Below you find the shear modulus, minimum optical phonon frequency and elastic constant C33 of 19 crystals of space group P3m1. None of these values were measured. They were calculated with PET-MAD-S 1.6 in UPET 0.3.1.

| crystal | shear modulus (GPa) | min. optical phonon at Γ (cm⁻¹) | C33 (GPa) |
|---|---|---|---|
| Si5SnC6 | 150.7 | 92 | 479.1 |
| TaWC | 129.0 | 104 | 493.2 |
| Al3Ga3AsN5 | 81.1 | 66 | 333.2 |
| GaB2SbAs2 | 68.8 | 68 | 229.7 |
| TiAl2Pt | 55.1 | 85 | 293.6 |
| Si5Ge6Sn | 41.8 | 39 | 148.5 |
| YGa2InN4 | 37.1 | 52 | 269.8 |
| Ga3SbAs2 | 36.6 | 51 | 123.9 |
| Al2CuAu | 34.4 | 78 | 204.9 |
| BeHgS2 | 29.4 | 59 | 182.8 |
| AlIn3SbAs3 | 25.8 | 34 | 112.9 |
| CdPdPtSb | 25.6 | 102 | 173.0 |
| MgZn2CdS4 | 23.1 | 40 | 118.8 |
| CaZnCdSb2 | 21.1 | 50 | 69.1 |
| MgCu7Se2S6 | 18.8 | 23 | 121.8 |
| BaSrHgAs2 | 18.6 | 53 | 50.2 |
| Ga5InAs2N4 | 16.7 | 27 | 126.1 |
| Si5Pb3 | 14.4 | 24 | 45.5 |
| CuAuPd2Sn | 11.8 | 65 | 215.5 |

There is a tendency in the table. Crystals with a higher elastic constant C33 generally show a higher shear modulus. It holds for most crystals, but not necessarily for all. Take CuAuPd2Sn and AlIn3SbAs3 as a counterexample. Their elastic constant C33 values are 215.5 GPa and 112.9 GPa. Their shear modulus values are 11.8 GPa and 25.8 GPa. So CuAuPd2Sn has the higher elastic constant C33, but its shear modulus is lower.